Here we collect 14 point defects in crystals that contain vanadium together with their distance to the site's neighbours, maximum atomic spin moment and density of states near the Fermi level. Every value was calculated with PBEsol, using Quantum ESPRESSO 7.5.

```json
[
  {"crystal": "V3Au", "crystal structure": "Pm-3n", "defect": "Cd-doped, cell of 32 atoms", "mean distance to neighbours (Å)": 2.7181, "max. spin moment of an atom (μB)": 0.03, "DOS within 0.4 eV of the Fermi level (states/eV per atom)": 1.379},
  {"crystal": "V2PC", "crystal structure": "P6_3/mmc", "defect": "6.25% Cr", "mean distance to neighbours (Å)": 2.0072, "max. spin moment of an atom (μB)": 0.41, "DOS within 0.4 eV of the Fermi level (states/eV per atom)": 0.499},
  {"crystal": "TiVFe2", "crystal structure": "P4/mmm", "defect": "12.5% Sc, +1% biaxial strain in the (001) plane", "mean distance to neighbours (Å)": 2.5965, "max. spin moment of an atom (μB)": 0.53, "DOS within 0.4 eV of the Fermi level (states/eV per atom)": 0.896},
  {"crystal": "TiVO4", "crystal structure": "P-42_1m", "defect": "Bi-doped, cell of 24 atoms", "mean distance to neighbours (Å)": 2.2385, "max. spin moment of an atom (μB)": 0.62, "DOS within 0.4 eV of the Fermi level (states/eV per atom)": 0.301},
  {"crystal": "HfVO4", "crystal structure": "Cmmm", "defect": "In-doped, cell of 24 atoms", "mean distance to neighbours (Å)": 2.1546, "max. spin moment of an atom (μB)": 0.72, "DOS within 0.4 eV of the Fermi level (states/eV per atom)": 0.326},
  {"crystal": "NbV3O8", "crystal structure": "Pmm2", "defect": "6.25% N", "mean distance to neighbours (Å)": 1.8670, "max. spin moment of an atom (μB)": 0.82, "DOS within 0.4 eV of the Fermi level (states/eV per atom)": 0.363},
  {"crystal": "ZrVCoSi2", "crystal structure": "I-4m2", "defect": "25% Ge", "mean distance to neighbours (Å)": 2.3972, "max. spin moment of an atom (μB)": 0.86, "DOS within 0.4 eV of the Fermi level (states/eV per atom)": 0.849},
  {"crystal": "Nb3VC2N2", "crystal structure": "P3m1", "defect": "25% Cl", "mean distance to neighbours (Å)": 2.6217, "max. spin moment of an atom (μB)": 0.90, "DOS within 0.4 eV of the Fermi level (states/eV per atom)": 0.599},
  {"crystal": "VO2", "crystal structure": "P4_2/mnm", "defect": "Sb-doped, cell of 24 atoms", "mean distance to neighbours (Å)": 1.9945, "max. spin moment of an atom (μB)": 0.96, "DOS within 0.4 eV of the Fermi level (states/eV per atom)": 0.474},
  {"crystal": "LiVO2", "crystal structure": "P4/mmm", "defect": "Pd-doped, cell of 32 atoms", "mean distance to neighbours (Å)": 2.1548, "max. spin moment of an atom (μB)": 1.16, "DOS within 0.4 eV of the Fermi level (states/eV per atom)": 0.574},
  {"crystal": "VAgSeO", "crystal structure": "Pmm2", "defect": "25% N", "mean distance to neighbours (Å)": 1.8238, "max. spin moment of an atom (μB)": 1.27, "DOS within 0.4 eV of the Fermi level (states/eV per atom)": 0.487},
  {"crystal": "TiVBe4", "crystal structure": "F-43m", "defect": "25% Zr", "mean distance to neighbours (Å)": 2.6871, "max. spin moment of an atom (μB)": 1.34, "DOS within 0.4 eV of the Fermi level (states/eV per atom)": 0.626},
  {"crystal": "VPt3", "crystal structure": "Cu3Au type", "defect": "12.5% Ti", "mean distance to neighbours (Å)": 2.7407, "max. spin moment of an atom (μB)": 1.42, "DOS within 0.4 eV of the Fermi level (states/eV per atom)": 0.982},
  {"crystal": "V2AlO4", "crystal structure": "Imma", "defect": "Mn-doped, cell of 28 atoms", "mean distance to neighbours (Å)": 2.0852, "max. spin moment of an atom (μB)": 3.84, "DOS within 0.4 eV of the Fermi level (states/eV per atom)": 0.488}
]
```

- If we compare two crystals, the one with the higher density of states near the Fermi level will in most cases also have the larger distance to the site's neighbours.
- One exception: V2PC with 6.25% Cr has a higher density of states near the Fermi level than Bi-doped TiVO4 (0.499 states/eV per atom against 0.301 states/eV per atom), while its distance to the site's neighbours is smaller (2.0072 Å against 2.2385 Å).
- The same kind of exception appears with VAgSeO with 25% N and In-doped HfVO4. Here VAgSeO with 25% N is the one with the higher density of states near the Fermi level, 0.487 states/eV per atom as opposed to 0.326 states/eV per atom, yet the distance to the site's neighbours of VAgSeO with 25% N, 1.8238 Å, is smaller than the 2.1546 Å found for In-doped HfVO4.
- Of the crystals in the table, 7 contain oxygen. Their mean distance to the site's neighbours is 2.0455 Å, while that of the others is 2.5384 Å.
- The distance to the site's neighbours is largest for VPt3 with 12.5% Ti, at 2.7407 Å, and smallest for VAgSeO with 25% N, at 1.8238 Å.